The table lists the layer spacing and mean nearest-neighbour distance of 9 sheets that contain tin, calculated with PET-MAD-S 1.6+D3(BJ) in UPET 0.3.1.

\begin{tabular}{lrrr}
\hline
crystal & form & layer spacing (Å) & mean nearest-neighbour distance (Å) \\
\hline
SnO2 & 5 layers & 4.445 & 2.090 \\
PtSnS4 & 2 layers & 5.548 & 2.426 \\
ZrSnS4 & 4 layers & 5.891 & 2.565 \\
SnS2 & 3 layers & 5.947 & 2.571 \\
GeSnSe2S2 & 4 layers & 5.991 & 2.518 \\
Sn3Se2S4 & 2 layers & 6.053 & 2.591 \\
Sn4Se5S3 & 2 layers & 6.112 & 2.635 \\
Sn2Se3S & 3 layers & 6.125 & 2.650 \\
ZrSnSe3S & 2 layers & 6.173 & 2.645 \\
\hline
\end{tabular}

The mean nearest-neighbour distance and the layer spacing mostly rise together across the table. The tendency fails for ZrSnS4 and GeSnSe2S2. Although ZrSnS4 has the larger mean nearest-neighbour distance, 2.565 Å against 2.518 Å, its layer spacing of 5.891 Å is smaller than the 5.991 Å of GeSnSe2S2. The mean nearest-neighbour distance ranges from 2.090 Å for SnO2 to 2.650 Å for Sn2Se3S.